Using SevenNet with SevenNet-l3i5, the density, elastic constant C11 and elastic constant C44 of 12 crystals that contain silver were calculated, and they are listed in the following table.

```
crystal              density (g/cm³)  C11 (GPa)  C44 (GPa)
Co4Cu3Ag (I4/mmm)                9.0        207      97.05
GaNiCuAg (F-43m)                 9.1        132      51.35
TaAgRu2 (Heusler)               12.8        271      45.30
TiAg3 (P6_3/mmc)                 8.7        133      25.20
Ag3Sn (Fm-3m)                    9.3         69      21.13
Ag3Bi2SbSe6 (P-3m1)              7.4         83      15.59
TaCuAg2Te4 (P-42m)               6.2         24       9.72
RbIn6Ag4 (P-6m2)                 7.2         46       9.08
AgBiO2 (R-3m)                    7.6        118       7.92
Ag2BC2 (I4/mmm)                  6.5        146       2.77
ZnAg2Ge (Heusler)                8.3         71       1.34
Ag2O (Pn-3m)                     6.8         71       1.12
```

The density ranges from 6.2 g/cm³ for TaCuAg2Te4 to 12.8 g/cm³ for TaAgRu2. As a tendency, the density increases with the elastic constant C44, so crystals with a higher elastic constant C44 mostly show a higher density.

Compared with ZnAg2Ge, TaCuAg2Te4 has a higher elastic constant C44 (9.72 GPa against 1.34 GPa) but a lower density (6.2 g/cm³ against 8.3 g/cm³), which runs against the trend. The comparison of Co4Cu3Ag and TaAgRu2 gives one more exception. For Co4Cu3Ag, the elastic constant C44 is 97.05 GPa and the density is 9.0 g/cm³, while for TaAgRu2 they are 45.30 GPa and 12.8 g/cm³, so here the higher elastic constant C44 comes with a density that is lower.